# Computed net spin moment per atom outside the frozen 4f shells and band gap on the k-point mesh of crystals that contain oxygen

This table holds calculated values, not measured ones: the net spin moment per atom outside the frozen 4f shells and band gap on the k-point mesh of 7 crystals that contain oxygen, obtained with PBE+U in VASP. Gaps under 0.1 eV are given as zero. Unlike the other columns, the mean atomic mass follows from the formula alone.

\begin{tabular}{lrrrr}
\hline
crystal & structure & net moment per atom, without frozen 4f (μB) & gap on the k-point mesh (eV) & mean atomic mass (u) \\
\hline
TbMnO3 & Pnma & 0.80 & 0.6 & 52 \\
RbDyCoO3 & C2/m & 0.50 & 0.8 & 59 \\
Sm2MnSbO7 & Imma & 0.36 & 0.2 & 54 \\
Pr2VFeO6 & P2\_1/c & 0.30 & 1.3 & 48 \\
Tm2Mn3Sb3O14 & C2/m & 0.18 & 1.2 & 50 \\
SrHoFe2O5 & P4/nmm & 0.11 & 0.9 & 49 \\
PrCoO3 & Pnma & 0.00 & 1.3 & 50 \\
\hline
\end{tabular}

If I take the 3 crystals that contain manganese, their band gaps on the k-point mesh average 0.7 eV. For the rest of the table the average is 1.1 eV. A larger band gap on the k-point mesh usually goes with a lower mean atomic mass here. PrCoO3 and SrHoFe2O5 go against this: with 1.3 eV against 0.9 eV, PrCoO3 has the larger band gap on the k-point mesh, while its mean atomic mass (50 u) is higher than that of SrHoFe2O5 (49 u).